## Band gaps across crystals of space group C2/m

This table covers 8 crystals of space group C2/m. It shows band gaps. These were computed with r2SCAN+D4, using the unnamed code. The atomic positions and cells were first relaxed with PBE+D3(BJ). Mean atomic mass comes from the formula alone. No calculation is needed.

```
crystal       band gap (eV)  mean atomic mass (u)
CaMgCl4               5.768                    34
MgZnCl4               5.091                    39
Sb2S3                 1.058                    68
As2Se3                0.608                    77
Sb2Se3                0.395                    96
Bi2Sb2Te3Se3          0.000                   128
Bi4Te3S3              0.409                   131
Bi2Sb4Te9             0.216                   137
```

Compare band gap and mean atomic mass. In most cases, the crystal with the larger band gap has the lower mean atomic mass. Compare Bi4Te3S3 with Sb2Se3. Bi4Te3S3 has the larger band gap: 0.409 eV against 0.395 eV. Its mean atomic mass is higher, though: 131 u against 96 u.